## Table of volume per atom, density of states near the Fermi level and density for crystals of space group Immm

Using LDA in VASP 6.6.1, we calculate the volume per atom, density of states near the Fermi level and density for each of 12 crystals of space group Immm. The table shows the values.

```
crystal   volume per atom (Å³)  DOS within 0.2 eV of the Fermi level (states/eV per atom)  density (g/cm³)
Li2CuO2                  9.287                                                      0.196            3.913
Ti2TaC3                 10.121                                                      0.273            8.552
Co3Cu2                  10.364                                                      1.067            9.738
NiRu2                   12.185                                                      0.927           11.849
Co2NiSi6                12.394                                                      0.207            5.137
NiIr2Si6                14.349                                                      0.251            7.865
NiPd2Si6                14.707                                                      0.295            5.520
NbMo3                   15.575                                                      0.509           10.148
Ga4Te3S3                21.022                                                      0.396            5.987
As4Te3S3                21.774                                                      0.500            5.938
Sb4Te3S3                25.613                                                      0.604            6.263
Bi4Te3S3                27.412                                                      0.627            7.965
```

Of all entries, Co3Cu2 shows the highest density of states near the Fermi level (1.067 states/eV per atom) and Li2CuO2 the lowest density of states near the Fermi level (0.196 states/eV per atom). As a tendency, the table pairs a higher density with a higher density of states near the Fermi level.

Ti2TaC3 and As4Te3S3 go against this tendency. The density of Ti2TaC3 is higher (8.552 g/cm³ against 5.938 g/cm³), yet its density of states near the Fermi level is lower (0.273 states/eV per atom against 0.500 states/eV per atom). We split the table into the 3 crystals that contain silicon and the others. The mean density of states near the Fermi level is 0.251 states/eV per atom for the first group and 0.567 states/eV per atom for the second.